The table lists the densities of states near the Fermi level of 7 crystals that contain indium, calculated with BLYP in Quantum ESPRESSO 7.5. The crystal structures had been relaxed beforehand with r2SCAN. Mean atomic masses were determined from the formulae and are not outputs of the calculations.

```
crystal   structure  DOS within 0.2 eV of the Fermi level (states/eV per atom)  mean atomic mass (u)
InNiAu2       I-4m2                                                      0.475                 141.9
In3Ni2Pd       Cmmm                                                      0.507                  94.7
InAu2Pd       I-4m2                                                      0.393                 153.8
In4Sb2PN        R3m                                                      0.168                  93.5
LiInAuSn      F-43m                                                      0.471                 109.4
InAgAu2       I-4m2                                                      0.288                 154.2
In2AgAu        P3m1                                                      0.392                 133.6
```

No consistent tendency linking the mean atomic mass to the density of states near the Fermi level is observed in the table. Of the crystals listed, In3Ni2Pd has the highest density of states near the Fermi level, at 0.507 states/eV per atom, and In4Sb2PN the lowest, at 0.168 states/eV per atom. Nearly equal values of the mean atomic mass are found for In3Ni2Pd and In4Sb2PN (94.7 u, 93.5 u), but the density of states near the Fermi level is clearly different (0.507 states/eV per atom against 0.168 states/eV per atom).